# Crystals of space group Pmn2_1 that contain carbon and their density and lattice parameter a

For 10 crystals of space group Pmn2_1 that contain carbon I have computed the density and lattice parameter a with PET-OMAD-S, using UPET. The results are collected in the table below.

| crystal | density (g/cm³) | a (Å) |
|---|---|---|
| NbWC | 12.354 | 3.0299 |
| WSiC2 | 8.516 | 3.0751 |
| Sn3C | 6.382 | 3.6064 |
| Si6GeSn4C | 4.498 | 3.9976 |
| Ru2TeC | 9.355 | 2.9897 |
| Ge7C | 5.479 | 3.7975 |
| Ge3C | 5.684 | 3.5239 |
| VWC | 11.917 | 2.9385 |
| HfTiSiC | 8.420 | 3.0449 |
| Si3C | 2.738 | 3.3302 |

Of the crystals in the table, NbWC has the highest density, 12.354 g/cm³, and Si3C the lowest, 2.738 g/cm³. A higher density goes, in most cases, with a smaller lattice parameter a. I note an exception in Sn3C and Si3C. Although Sn3C has a higher density (6.382 g/cm³) than Si3C (2.738 g/cm³), its lattice parameter a of 3.6064 Å is larger than the 3.3302 Å found for Si3C. A steady rise of the density appears in the series Si3C 2.738 g/cm³, Ge3C 5.684 g/cm³, Sn3C 6.382 g/cm³, in which only one element changes, moving down a group.